Below are volume per atom and formation energy for 13 crystals that contain silicon. The values come from PBE calculations run in VASP. Mean atomic mass is a property of the formula, not a result of these runs.

| crystal | structure | volume per atom (Å³) | mean atomic mass (u) | formation energy (eV/atom) |
|---|---|---|---|---|
| Rb2SiF6 | Fm-3m | 17.7 | 34.8 | -3.145 |
| PtIrSi2 | Pmc2_1 | 14.9 | 110.9 | -0.734 |
| TiCo2MoSi2 | P2_1/m | 12.8 | 53.0 | -0.676 |
| Zr3Mn3SiGe2 | P-62m | 16.4 | 68.0 | -0.632 |
| ZrSiGe | Fdd2 | 17.5 | 64.0 | -0.538 |
| CoSi | Pnma | 11.6 | 43.5 | -0.526 |
| CoNiSi | Pmn2_1 | 10.8 | 48.6 | -0.498 |
| V4Ni4Si5P2 | I4/mmm | 12.2 | 42.7 | -0.479 |
| HfNb2WSi4 | Pm | 15.7 | 82.6 | -0.454 |
| PdPt5SiGe2 | Pm | 15.5 | 139.5 | -0.453 |
| FeRuSi4 | R-3m | 14.0 | 44.9 | -0.279 |
| TbTl2Ni4Si4 | I-42m | 16.4 | 83.2 | -0.267 |
| LaCr4Si2 | Pnnm | 15.7 | 57.6 | -0.238 |

In this table, formation energy and mean atomic mass show no clear relation. With formation energy values of -0.454 eV/atom and -0.453 eV/atom, HfNb2WSi4 and PdPt5SiGe2 are almost alike. In mean atomic mass they are not: 82.6 u against 139.5 u.